Formation energy, density of states near the Fermi level and mean nearest-neighbour distance of crystals of space group Cmcm

This table lists the formation energy, density of states near the Fermi level and mean nearest-neighbour distance of 6 crystals of space group Cmcm, which I calculated with PBEsol in VASP 6.6.1.

| crystal | formation energy (eV/atom) | DOS within 0.2 eV of the Fermi level (states/eV per atom) | mean nearest-neighbour distance (Å) |
|---|---|---|---|
| MgZrH3 | -0.31 | 0.27 | 1.968 |
| MnHSe2 | -0.21 | 0.54 | 2.101 |
| Hf3AlN | -1.06 | 0.49 | 2.347 |
| NbSi | -0.65 | 0.55 | 2.494 |
| V3Ru | -0.30 | 0.56 | 2.528 |
| AuPd2 | -0.06 | 1.25 | 2.775 |

I see a tendency for crystals with a higher density of states near the Fermi level to have a larger mean nearest-neighbour distance too, with some exceptions. Against this tendency, the mean nearest-neighbour distance of MnHSe2 (2.101 Å) is smaller than that of Hf3AlN (2.347 Å), although MnHSe2 has a higher density of states near the Fermi level (0.54 states/eV per atom against 0.49 states/eV per atom). The mean nearest-neighbour distance is largest for AuPd2, at 2.775 Å, and smallest for MgZrH3, at 1.968 Å.